# Crystals of four elements, maximum atomic spin moment, density of states near the Fermi level and degree of spin polarisation near the Fermi level

Computed with BLYP (SIESTA): maximum atomic spin moment, density of states near the Fermi level and degree of spin polarisation near the Fermi level for 6 crystals of four elements. The structures were relaxed with r2SCAN beforehand. The mean atomic mass is not a computed result, it follows from the formula.

| crystal | structure | max. spin moment of an atom (μB) | mean atomic mass (u) | DOS within 0.2 eV of the Fermi level (states/eV per atom) | degree of spin polarisation (%) |
|---|---|---|---|---|---|
| Co5IrWMo | Amm2 | 0.60 | 95.8 | 0.8 | 1 |
| SrMnPF | P4/nmm | 2.67 | 48.1 | 0.7 | 5 |
| MnPbPF | P4/nmm | 2.36 | 78.0 | 0.6 | 6 |
| FeRuSb2O6 | Cm | 3.84 | 49.6 | 0.6 | 36 |
| Ba2WMoO6 | Fm-3m | 1.24 | 65.0 | 0.3 | 11 |
| Ti2FeRuO6 | Cm | 3.58 | 34.9 | 0.3 | 74 |

FeRuSb2O6 has the largest maximum atomic spin moment (3.84 μB), Co5IrWMo the smallest (0.60 μB). The maximum atomic spin moment and the mean atomic mass tend to move in opposite directions: larger maximum atomic spin moment, lower mean atomic mass. MnPbPF breaks the pattern relative to Ba2WMoO6, with a larger maximum atomic spin moment (2.36 μB vs 1.24 μB) but a higher mean atomic mass (78.0 u vs 65.0 u).